# Crystals that contain tin: Debye temperature, longitudinal speed of sound, minimum optical phonon frequency and volume per atom

For each of 13 crystals that contain tin, the table gives Debye temperature, longitudinal speed of sound, minimum optical phonon frequency and volume per atom. The values come from calculations with GFN1-xTB, carried out in tblite.

| crystal | structure | elastic Debye temperature (K) | longitudinal speed of sound (km/s) | min. optical phonon at Γ (cm⁻¹) | volume per atom (Å³) |
|---|---|---|---|---|---|
| Si4SnC5 | Cm | 788.5 | 9.259 | 135.42 | 11.598 |
| Ge8Sn3C | Pm | 221.8 | 4.163 | 30.61 | 22.892 |
| Si7Sn | Pm | 433.9 | 6.849 | 42.48 | 22.964 |
| Si5Ge6Sn | Pmm2 | 345.1 | 5.516 | 42.95 | 23.785 |
| Si4Ge5Sn | Imm2 | 338.7 | 5.444 | 45.17 | 23.901 |
| Si5Sn3 | Pmm2 | 293.6 | 5.232 | 20.31 | 25.475 |
| Si2Ge3Sn | Cc | 317.0 | 5.204 | 43.12 | 24.409 |
| Si3Ge5Sn2 | Imm2 | 302.4 | 5.027 | 42.79 | 24.845 |
| Si6GeSn5 | P3m1 | 236.5 | 4.473 | 20.57 | 26.490 |
| Si4Ge5Sn | Cm | 339.0 | 5.443 | 45.52 | 23.920 |
| Ge3Sn2 | Cm | 239.9 | 4.291 | 39.12 | 27.350 |
| SiSn | P-6m2 | 251.6 | 4.720 | 42.84 | 27.406 |
| Ga8GeSnO16 | P-1 | 439.2 | 5.605 | 71.82 | 11.527 |

- Of all entries, SiSn has the largest volume per atom, 27.406 Å³, and Ga8GeSnO16 the smallest volume per atom, 11.527 Å³.
- The table shows a tendency for the volume per atom to be smaller in crystals whose Debye temperature is higher.
- The tendency does not hold in every case. Compare Si2Ge3Sn and Ge8Sn3C: the former has the higher Debye temperature (317.0 K against 221.8 K), but its volume per atom is larger (24.409 Å³ against 22.892 Å³).
- Si7Sn and Ga8GeSnO16 have nearly the same Debye temperature (433.9 K and 439.2 K), but their volume per atom differs clearly: 22.964 Å³ and 11.527 Å³.